# Results for films that contain nitrogen: minimum direct gap and electron affinity

The table lists the minimum direct gap and electron affinity of 9 films that contain nitrogen, calculated with HSE06@PBE in GPAW 26.7.0. The geometries used here were relaxed with PBE in a separate step.

```json
[
  {"crystal": "AlIn5N6(10-10)", "crystal structure": "P31m", "film": "15.8 Å", "minimum direct gap (eV)": 1.23, "electron affinity (eV)": 4.782},
  {"crystal": "YN(001)", "crystal structure": "rock salt", "film": "9.8 Å", "minimum direct gap (eV)": 1.40, "electron affinity (eV)": 2.511},
  {"crystal": "Ga2InN3(010)", "crystal structure": "Imm2", "film": "5.0 Å", "minimum direct gap (eV)": 2.09, "electron affinity (eV)": 4.756},
  {"crystal": "Al2InN3(11-20)", "crystal structure": "P3m1", "film": "9.8 Å", "minimum direct gap (eV)": 2.16, "electron affinity (eV)": 3.865},
  {"crystal": "MgSiN2(11-20)", "crystal structure": "R3m", "film": "4.6 Å", "minimum direct gap (eV)": 2.61, "electron affinity (eV)": 3.454},
  {"crystal": "LiNO2(010)", "crystal structure": "Imm2", "film": "12.9 Å", "minimum direct gap (eV)": 3.81, "electron affinity (eV)": 4.497},
  {"crystal": "Y2Si3N4O3(100)", "crystal structure": "P-42_1m", "film": "3.8 Å", "minimum direct gap (eV)": 3.92, "electron affinity (eV)": 2.125},
  {"crystal": "LiPN2(110)", "crystal structure": "I-42d", "film": "6.4 Å", "minimum direct gap (eV)": 4.70, "electron affinity (eV)": 2.431},
  {"crystal": "BN(10-10)", "crystal structure": "wurtzite", "film": "6.6 Å", "minimum direct gap (eV)": 6.07, "electron affinity (eV)": 1.085}
]
```

Crystals with a larger minimum direct gap mostly have a smaller electron affinity. The tendency does not hold for LiNO2(010) and YN(001). With a minimum direct gap of 3.81 eV against 1.40 eV, LiNO2(010) still has an electron affinity of 4.497 eV, which is larger than the 2.511 eV of YN(001).

Of all entries, AlIn5N6(10-10) reaches the largest electron affinity with 4.782 eV, while BN(10-10) stays at 1.085 eV, the smallest value listed. The 3 crystals that contain indium have a mean electron affinity of 4.468 eV, the others one of 2.684 eV.